## Crystals of space group P-3m1: density of states near the Fermi level, density and mean nearest-neighbour distance

Below are the calculated density of states near the Fermi level, density and mean nearest-neighbour distance of 10 crystals of space group P-3m1. The calculations used optB88-vdW as implemented in CP2K 2026.2. The mean atomic mass is not a result of the calculations, but follows directly from the chemical formula.

```
crystal    mean atomic mass (u)  DOS within 0.2 eV of the Fermi level (states/eV per atom)  density (g/cm³)  mean nearest-neighbour distance (Å)
SrSn2Sb2                 113.71                                                      0.461              5.3                                 3.14
SrCd2Sb2                 111.19                                                      0.032              5.8                                 3.04
Ga2Ge2Te5                102.52                                                      0.426              6.0                                 2.88
SrCu2Sb2                  91.65                                                      0.478              5.9                                 2.79
Ge3Se2S4                  56.01                                                      0.157              4.3                                 2.51
Co2NiSi6                  38.34                                                      0.249              4.9                                 2.31
TiAlWC                    67.67                                                      0.358              8.3                                 2.29
Zr2TiN3                   45.39                                                      0.361              6.6                                 2.23
HfNb2N3                   67.72                                                      0.437             10.1                                 2.22
TiNb2N3                   45.95                                                      0.449              7.3                                 2.17
```

As a rule, though not without exceptions, the mean nearest-neighbour distance is larger for crystals whose mean atomic mass is higher. The tendency does not hold for HfNb2N3 and Co2NiSi6. Although the mean atomic mass of HfNb2N3 is higher (67.72 u compared with 38.34 u), its mean nearest-neighbour distance of 2.22 Å is smaller than the 2.31 Å of Co2NiSi6.